Birefringence, band gap and effective hole mass for a set of crystals that contain germanium

Listed below are the birefringence, band gap and effective hole mass of 7 crystals that contain germanium, as calculated in VASP 6.6.1 with PBEsol.

| crystal | birefringence, extraordinary less ordinary index | band gap (eV) | hole mass (mₑ) |
|---|---|---|---|
| ZrSi4GeN8 (F-43m) | 0.000 | 2.866 | 1.58 |
| ScNbGe2O8 (I-4m2) | 0.129 | 3.174 | 2.64 |
| Ca2SiGeN4 (I-4) | -0.054 | 3.665 | 0.97 |
| SiGe3C4 (P-43m) | 0.000 | 1.650 | 0.46 |
| Cs2GePbCl6 (Fm-3m) | 0.000 | 1.197 | 0.12 |
| ZrTiGe2O6 (I4mm) | -0.046 | 1.479 | 0.64 |
| Mg4SiGeO8 (P3m1) | 0.047 | 3.908 | 3.53 |

The largest effective hole mass in the table belongs to Mg4SiGeO8, at 3.53 mₑ, while the smallest is that of Cs2GePbCl6, at 0.12 mₑ. On the whole, the band gap is larger where the effective hole mass is larger. The tendency does not hold for ZrSi4GeN8 and Ca2SiGeN4. The effective hole mass is 1.58 mₑ for ZrSi4GeN8 and 0.97 mₑ for Ca2SiGeN4, but the band gap of ZrSi4GeN8, 2.866 eV, is smaller than the 3.665 eV of Ca2SiGeN4. Among the 3 crystals that contain oxygen, the effective hole mass averages 2.27 mₑ, whereas the remaining crystals average 0.78 mₑ.

It is generally the case that PBEsol yields band gaps smaller than those obtained by measurement.